Below are effective electron mass, effective hole mass and volume per atom for 14 crystals of four elements. The values were computed with PBEsol, using VASP. The column of mean atomic mass follows directly from each formula.

| crystal | electron mass (mₑ) | hole mass (mₑ) | mean atomic mass (u) | volume per atom (Å³) |
|---|---|---|---|---|
| ZnCdB4H16 (Cmm2) | 0.406 | 0.89 | 11 | 8.42 |
| ZnBeGe2N4 (I-4) | 0.250 | 0.50 | 34 | 10.22 |
| Ca2TaAlO6 (Fm-3m) | 0.728 | 1.12 | 38 | 11.27 |
| ScGa2In3N6 (C2) | 0.139 | 0.61 | 51 | 11.37 |
| Ga2CdGeN4 (I-4) | 0.123 | 0.29 | 48 | 12.17 |
| ZrSnPb2O6 (Pm) | 0.447 | 0.90 | 72 | 14.15 |
| BaY2HfO6 (R32) | 0.483 | 1.60 | 59 | 14.97 |
| Y4AlInN6 (P3m1) | 0.292 | 2.19 | 48 | 16.12 |
| Hf4NiPt3Ge4 (R3m) | 1.103 | 0.43 | 137 | 18.25 |
| Zn4CdSe2S3 (R3m) | 0.128 | 0.33 | 63 | 21.57 |
| AlInAsP (R3m) | 0.079 | 0.15 | 62 | 24.08 |
| BaHg2Si2S7 (Pc) | 0.422 | 1.79 | 68 | 27.01 |
| MgPb2TeSe2 (P-3m1) | 0.203 | 0.22 | 121 | 27.28 |
| Cs2NaTaS4 (Fddd) | 1.414 | 2.66 | 75 | 34.55 |

The table shows a tendency toward a larger volume per atom in crystals with a higher mean atomic mass. ZrSnPb2O6 and AlInAsP depart from this. The mean atomic mass of ZrSnPb2O6 is higher (72 u against 62 u), but its volume per atom is smaller (14.15 Å³ against 24.08 Å³).